The table lists volume per atom and elastic constant C12 for 9 crystals of two elements. All values were calculated at the PET-OMAD-S+D3(BJ) level with UPET.

| crystal | structure | volume per atom (Å³) | C12 (GPa) |
|---|---|---|---|
| AlN | rock salt | 8.104 | 159 |
| SrS | rock salt | 25.610 | 17 |
| SnO2 | P4_2/mnm | 12.013 | 242 |
| TiO2 | P4_2/mnm | 10.156 | 425 |
| AlSb | wurtzite | 28.157 | 40 |
| MgCl2 | CdI2 type | 20.935 | 25 |
| ScN | rock salt | 10.836 | 82 |
| Sb2S3 | R-3m | 22.322 | 31 |
| Sn3N4 | I-43d | 14.274 | 75 |

Crystals with a higher elastic constant C12 mostly have a smaller volume per atom. Compare AlSb (elastic constant C12 40 GPa, volume per atom 28.157 Å³) with MgCl2 (elastic constant C12 25 GPa, volume per atom 20.935 Å³). Here the crystal with the higher elastic constant C12 has the larger volume per atom. TiO2 has the highest elastic constant C12 here (425 GPa). SrS has the lowest (17 GPa).